The following table covers 14 sheets that contain bromine. The minimum direct gap and energy above the bulk given there were calculated in VASP with PBE+D3(BJ).

```json
[
  {"crystal": "Pt2PBr", "form": "single layer", "minimum direct gap (eV)": 1.1, "energy above the bulk (J/m²)": 0.513},
  {"crystal": "PtAsBr", "form": "2 layers", "minimum direct gap (eV)": 1.3, "energy above the bulk (J/m²)": 0.467},
  {"crystal": "ScNbP2Br2", "form": "2 layers", "minimum direct gap (eV)": 1.0, "energy above the bulk (J/m²)": 0.431},
  {"crystal": "PtPBr", "form": "5 layers", "minimum direct gap (eV)": 1.2, "energy above the bulk (J/m²)": 0.404},
  {"crystal": "Nb3Br8", "form": "2 layers", "minimum direct gap (eV)": 0.2, "energy above the bulk (J/m²)": 0.336},
  {"crystal": "CaHBr", "form": "3 layers", "minimum direct gap (eV)": 4.1, "energy above the bulk (J/m²)": 0.329},
  {"crystal": "LiInI2Br2", "form": "2 layers", "minimum direct gap (eV)": 1.6, "energy above the bulk (J/m²)": 0.223},
  {"crystal": "ZnGeBr6", "form": "5 layers", "minimum direct gap (eV)": 1.3, "energy above the bulk (J/m²)": 0.219},
  {"crystal": "CdGeBr6", "form": "3 layers", "minimum direct gap (eV)": 1.4, "energy above the bulk (J/m²)": 0.210},
  {"crystal": "ZnCdBr4", "form": "single layer", "minimum direct gap (eV)": 3.4, "energy above the bulk (J/m²)": 0.210},
  {"crystal": "Cd3HgBr3Cl5", "form": "2 layers", "minimum direct gap (eV)": 2.5, "energy above the bulk (J/m²)": 0.203},
  {"crystal": "MgGeBr6", "form": "single layer", "minimum direct gap (eV)": 1.6, "energy above the bulk (J/m²)": 0.199},
  {"crystal": "SbBr3", "form": "2 layers", "minimum direct gap (eV)": 2.4, "energy above the bulk (J/m²)": 0.185},
  {"crystal": "InBr3", "form": "single layer", "minimum direct gap (eV)": 3.0, "energy above the bulk (J/m²)": 0.184}
]
```

The energy above the bulk ranges from 0.184 J/m² for InBr3 to 0.513 J/m² for Pt2PBr. Crystals with a higher energy above the bulk tend, on the whole, to have a smaller minimum direct gap. An exception can be seen in CaHBr, whose energy above the bulk (0.329 J/m²) is higher than that of MgGeBr6 (0.199 J/m²), while its minimum direct gap (4.1 eV) is larger than that of MgGeBr6 (1.6 eV). The mean energy above the bulk is 0.461 J/m² for the 3 crystals that contain platinum, against 0.248 J/m² for the rest.